Listed: 8 crystals with the rock-salt structure, with their Debye temperature and lattice parameter a from PBE calculations in GPAW 26.7.0. The column of mean atomic mass is derived from the formula alone.

```
crystal  mean atomic mass (u)  elastic Debye temperature (K)   a (Å)
ZnTe                    96.49                          203.3  5.7586
PbS                    119.63                          224.1  6.0007
SnTe                   123.16                          218.5  6.3942
HfP                    104.73                          366.0  5.2444
PbSe                   143.09                          195.6  6.2082
PbTe                   167.40                          177.0  6.5542
LaSe                   108.94                          245.3  6.1048
TaN                     97.48                          425.0  4.4175
```

Crystals with a higher Debye temperature mostly have a smaller lattice parameter a. This does not hold for LaSe and ZnTe. The Debye temperature of LaSe, 245.3 K, exceeds the 203.3 K of ZnTe, but the lattice parameter a of LaSe is larger: 6.1048 Å against 5.7586 Å. Range of the Debye temperature: from 177.0 K for PbTe to 425.0 K for TaN. The Debye temperature falls step by step along PbS 224.1 K, PbSe 195.6 K, PbTe 177.0 K, where one element is replaced by the next in its group.